Calculations with WC in SIESTA gave the mean nearest-neighbour distances of 14 crystals that contain indium, which are listed in the table. The mean atomic mass in the table was not a result of the calculations but followed from the formula.

| crystal | structure | mean atomic mass (u) | mean nearest-neighbour distance (Å) |
|---|---|---|---|
| Ga3InSb4 | R3m | 101.4 | 2.68 |
| Al5InN6 | Cm | 27.8 | 1.91 |
| Zn3GaInO6 | R3m | 43.3 | 1.98 |
| AlGa3In2N6 | P31m | 45.8 | 1.96 |
| In2Au9Sn | P-3m1 | 176.8 | 2.93 |
| ScGaIn2O6 | R3 | 44.0 | 2.05 |
| ZrInCu2 | Heusler | 83.3 | 2.75 |
| CuInS2 | P-4m2 | 60.6 | 2.35 |
| GaIn3N4 | Pmm2 | 58.8 | 2.08 |
| GaIn5Sb4AsP | Cm | 103.1 | 2.66 |
| InS | Pnnm | 73.4 | 2.55 |
| ScIn3O6 | R3 | 48.5 | 2.11 |
| YAl2InN4 | P2/m | 39.2 | 2.15 |
| AlInSbAs | Pm | 84.6 | 2.59 |

In2Au9Sn came out with the largest mean nearest-neighbour distance (2.93 Å), while Al5InN6 had the smallest (1.91 Å). Where the mean atomic mass was higher, the mean nearest-neighbour distance was mostly larger too. AlGa3In2N6 and YAl2InN4 did not fit this. The mean atomic mass of AlGa3In2N6 was higher (45.8 u against 39.2 u), but its mean nearest-neighbour distance, 1.96 Å, was smaller than the 2.15 Å of YAl2InN4. GaIn5Sb4AsP compared with ZrInCu2 is an exception too. Although the mean atomic mass of GaIn5Sb4AsP is higher (103.1 u against 83.3 u), its mean nearest-neighbour distance is smaller: 2.66 Å against 2.75 Å.